For 17 crystals that contain nickel, the bulk modulus and maximum zone-centre phonon frequency without LO shift were calculated with r2SCAN, using the unnamed code, and are listed below.

| crystal | bulk modulus (GPa) | max. phonon at Γ, no LO shift (cm⁻¹) |
|---|---|---|
| NiPtW2 (Pmmm) | 296.0 | 222 |
| TaAlCoNi (P4mm) | 209.6 | 345 |
| Al3NiPtIr (P4mm) | 208.7 | 407 |
| TaAlNiRu (P4mm) | 206.8 | 343 |
| Al3CoNiPt (P4mm) | 193.6 | 376 |
| NiCu6Pt (Fm-3m) | 183.6 | 272 |
| MnAlNiRh (Pmmm) | 178.7 | 350 |
| AlGaNi2 (Heusler) | 178.0 | 314 |
| ZnNi2Ge (Heusler) | 175.9 | 219 |
| NiRuSi4 (P4/mmm) | 170.3 | 395 |
| LuNi2 (cubic Laves) | 143.4 | 287 |
| Mg2Ni3N (R-3m) | 142.4 | 432 |
| ThNi2 (cubic Laves) | 139.8 | 238 |
| Be12Ni (I4/mmm) | 126.2 | 896 |
| NiCuSn (P3m1) | 103.5 | 223 |
| ZnNiSn2 (P-3m1) | 85.0 | 227 |
| SrTiNiAs2 (I-4m2) | 70.8 | 316 |

Be12Ni shows the highest maximum zone-centre phonon frequency without LO shift in the table, 896 cm⁻¹. The lowest maximum zone-centre phonon frequency without LO shift, 219 cm⁻¹, belongs to ZnNi2Ge. The table shows no clear relation between the maximum zone-centre phonon frequency without LO shift and the bulk modulus. The maximum zone-centre phonon frequency without LO shift of AlGaNi2, 314 cm⁻¹, is close to that of SrTiNiAs2, 316 cm⁻¹. Their bulk moduli differ clearly: 178.0 GPa against 70.8 GPa.